### Calculated change in volume per atom and maximum gap near the Fermi level of point defects in crystals that contain phosphorus

We start from a table of 9 point defects in crystals that contain phosphorus. For each one it gives the change in volume per atom and maximum gap near the Fermi level, as calculated with PBEsol in the unnamed code.

| crystal | crystal structure | defect | change in volume (%) | max. gap near the Fermi level (eV) |
|---|---|---|---|---|
| BP | wurtzite | Cl-doped, cell of 72 atoms | 0.7 | 0.237 |
| Al2AsP | Cm | Sn-doped, cell of 72 atoms | 0.7 | 0.695 |
| Al2GaAs2P | Cm | Se-doped, cell of 36 atoms | 0.6 | 1.318 |
| InP | wurtzite | As-doped, cell of 36 atoms | 0.6 | 0.576 |
| Al4SbP3 | Cm | Si-doped, cell of 32 atoms | 0.5 | 0.403 |
| RuP4 | P-1 | Ir-doped, cell of 30 atoms | 0.3 | 0.953 |
| Ga2AsP | P-4m2 | Ge-doped, cell of 32 atoms | 0.1 | 0.896 |
| CuAg2PSe4 | I-4 | Si-doped, cell of 40 atoms | 0.0 | 0.203 |
| CdSnP2 | I-42d | Ge-doped, cell of 40 atoms | −1.2 | 0.393 |

In this set, no crystal has a maximum gap near the Fermi level above that of Se-doped Al2GaAs2P (1.318 eV), and none has one below that of Si-doped CuAg2PSe4 (0.203 eV). For this set, the change in volume per atom and the maximum gap near the Fermi level appear to be unrelated.